Calculated with MACE-MPA-0+D3(BJ) in MACE, the minimum optical phonon frequency and elastic constant C12 of 6 crystals that contain tellurium are listed here.

```
crystal     structure  min. optical phonon at Γ (cm⁻¹)  C12 (GPa)
Sn4TeS7          P3m1                               67      41.85
Al2TeSe           R3m                               59      23.24
InSbTe2Se         R3m                               44      30.52
CdCu2GeTe4        I-4                               43      41.76
Mg2ZnTe2S        P3m1                               27      35.48
MgZn4Te5          R3m                               25      37.36
```

The elastic constant C12 is highest for Sn4TeS7 and lowest for Al2TeSe. No clear link between minimum optical phonon frequency and elastic constant C12 appears here.

Calculations of this kind do not establish that all of these crystals can be made. Some exist only on paper.